## Density of states near the Fermi level and work function for a set of films that contain titanium

This table contains density of states near the Fermi level and work function of 11 films that contain titanium. The values come from PBE calculations run in GPAW. Structures used here come from an earlier relaxation with LDA.

<table>
<tr><th>crystal</th><th>crystal structure</th><th>film</th><th>DOS within 0.2 eV of the Fermi level (states/eV per atom)</th><th>work function (eV)</th></tr>
<tr><td>TiN(001)</td><td>rock salt</td><td>18.8 Å</td><td>0.387</td><td>2.800</td></tr>
<tr><td>Ti4Nb(10-10)</td><td>–</td><td>13 Å, Nb at the surface</td><td>1.385</td><td>4.041</td></tr>
<tr><td>Ti4Al(10-10)</td><td>–</td><td>13 Å, Al at the surface</td><td>0.973</td><td>4.594</td></tr>
<tr><td>TiTaAl4(010)</td><td>Amm2</td><td>3.9 Å</td><td>0.680</td><td>4.193</td></tr>
<tr><td>Ti3MoN2(100)</td><td>Imm2</td><td>8.2 Å</td><td>0.743</td><td>3.537</td></tr>
<tr><td>Ti4Ta(10-10)</td><td>–</td><td>13 Å, Ta at the surface</td><td>1.341</td><td>4.143</td></tr>
<tr><td>TiB(001)</td><td>Pnma</td><td>9.0 Å</td><td>0.710</td><td>3.675</td></tr>
<tr><td>TiIrO4(100)</td><td>Cmmm</td><td>6.4 Å</td><td>0.470</td><td>5.595</td></tr>
<tr><td>TiAl3(100)</td><td>I4/mmm</td><td>7.6 Å</td><td>0.719</td><td>4.355</td></tr>
<tr><td>TiSi(001)</td><td>Pnma</td><td>9.9 Å</td><td>0.816</td><td>4.094</td></tr>
<tr><td>TiTaW2(010)</td><td>Cmm2</td><td>9.0 Å</td><td>1.205</td><td>4.725</td></tr>
</table>

The work function ranges from 2.800 eV for TiN(001) to 5.595 eV for TiIrO4(100). No clear relation between density of states near the Fermi level and work function is seen in this table.